The mean nearest-neighbour distance, formation energy and density of crystals that contain gallium

Calculations with PBEsol in Quantum ESPRESSO gave the mean nearest-neighbour distance, formation energy and density of 8 crystals that contain gallium. The table below shows the results.

| crystal | mean nearest-neighbour distance (Å) | formation energy (eV/atom) | density (g/cm³) |
|---|---|---|---|
| HfGa4O8 (C2/m) | 1.896 | -2.308 | 6.349 |
| Ga2CuAgO4 (P-6m2) | 1.948 | -1.342 | 6.816 |
| ScGa4InN6 (P3m1) | 1.971 | -0.646 | 5.787 |
| Al2GaIn5S8 (C2) | 2.447 | -0.631 | 4.360 |
| ScGaIn2N4 (R-3m) | 2.225 | -0.458 | 7.289 |
| Ga7AsP6 (Cm) | 2.359 | -0.390 | 4.342 |
| AlGa2In3N6 (P3m1) | 2.003 | -0.384 | 6.238 |
| AlGa2SbAs2 (I-4m2) | 2.499 | -0.264 | 4.929 |

The mean nearest-neighbour distance of AlGa2SbAs2 is 2.499 Å. This is the largest value in the table. The mean nearest-neighbour distance of HfGa4O8 is the smallest, at 1.896 Å. Most crystals with a higher formation energy also show a larger mean nearest-neighbour distance. AlGa2In3N6 and Al2GaIn5S8 are an exception. AlGa2In3N6 has the higher formation energy (-0.384 eV/atom against -0.631 eV/atom). Yet its mean nearest-neighbour distance is smaller, at 2.003 Å against 2.447 Å.